# The band gap and effective electron mass of crystals of three elements

This table holds calculated band gap and effective electron mass for 6 crystals of three elements. The method is r2SCAN, and the program is the unnamed code. All structures had already been relaxed with rVV10. The calculations here used those structures. Unlike the other columns, the mean atomic mass needs no calculation. The formula gives it.

```
crystal,band gap (eV),mean atomic mass (u),electron mass (mₑ)
AlB3N4 (Amm2),3.0,14.4,0.9
WMoO6 (Pmc2_1),1.7,47.0,0.9
Ge2BrN (Pmn2_1),1.1,59.8,0.5
Pb2SO (Pmc2_1),1.1,115.6,0.4
W2SeS3 (P3m1),0.9,90.5,0.5
Mo2SeS3 (P3m1),0.7,61.2,0.7
```

Which crystal has the largest band gap? It is AlB3N4, at 3.0 eV. The smallest belongs to Mo2SeS3, at 0.7 eV. Now compare mean atomic mass and band gap. Crystals with a higher mean atomic mass mostly have a smaller band gap. This is a tendency, not a strict rule.

Here is a case that breaks the rule. Pb2SO has a mean atomic mass of 115.6 u, Mo2SeS3 one of 61.2 u. So the mean atomic mass is higher for Pb2SO. Its band gap is 1.1 eV, though, and that is larger than 0.7 eV for Mo2SeS3. Split the table in two. The 3 crystals that contain sulfur have a mean band gap of 0.9 eV. The others have a mean of 1.9 eV.